The following table gives calculated values of the transverse speed of sound, bulk modulus, volume per atom and estimated Vickers hardness for 8 crystals of space group Cm. All calculations were carried out with PBEsol in the unnamed code.

| crystal | transverse speed of sound (km/s) | bulk modulus (GPa) | volume per atom (Å³) | estimated Vickers hardness (GPa) |
|---|---|---|---|---|
| AlGaInN3 | 3.9 | 172 | 12.26 | 13.30 |
| Al2GaInSbAs3 | 2.6 | 61 | 25.57 | 4.97 |
| AlIn4Sb5 | 2.0 | 44 | 33.45 | 3.31 |
| AlGaIn3As5 | 2.5 | 61 | 25.85 | 4.76 |
| AlGaIn2P4 | 3.1 | 76 | 22.67 | 5.96 |
| Al5GaAs3P3 | 3.6 | 79 | 21.57 | 6.54 |
| AlGaInAsP2 | 3.0 | 73 | 22.68 | 5.95 |
| AlGaIn2Sb3As | 2.2 | 50 | 29.98 | 3.92 |

The values of the volume per atom spanned the range between AlGaInN3, with 12.26 Å³, and AlIn4Sb5, with 33.45 Å³. Without exception, ranking the crystals by the volume per atom gave the reverse of their ranking by the transverse speed of sound. The 3 crystals that contain antimony had a mean volume per atom of 29.67 Å³, the others one of 21.01 Å³.